# Mean nearest-neighbour distance, minimum direct gap and birefringence of crystals of space group P3m1

The table lists mean nearest-neighbour distance, minimum direct gap and birefringence for 10 crystals of space group P3m1, calculated with PBEsol in Quantum ESPRESSO. Mean atomic masses come from the formulas, not from the calculations.

```
crystal   mean atomic mass (u)  mean nearest-neighbour distance (Å)  minimum direct gap (eV)  birefringence, extraordinary less ordinary index
SiC5                     14.69                               1.5838                      3.1                                            -0.021
GeC5                     22.11                               1.5914                      2.5                                             0.028
B2AsP                    31.88                               1.9875                      2.4                                             0.111
Al2GaP3                  36.10                               2.3625                      2.0                                            -0.014
Al3AsP2                  36.30                               2.3808                      2.3                                            -0.001
MgZn2S3                  41.87                               2.3349                      2.3                                            -0.025
GeC                      42.32                               1.9753                      3.2                                             0.036
CsKSnF6                  44.97                               2.1937                      5.5                                            -0.015
CsRbZrF6                 47.07                               2.2278                      7.0                                            -0.022
CaMgTe2                  79.90                               2.8461                      2.3                                            -0.009
```

The mean atomic mass does not follow the birefringence in any clear way here. Birefringence ranges from -0.025 for MgZn2S3 to 0.111 for B2AsP. The 3 crystals that contain phosphorus have a mean birefringence of 0.032, the others one of -0.004.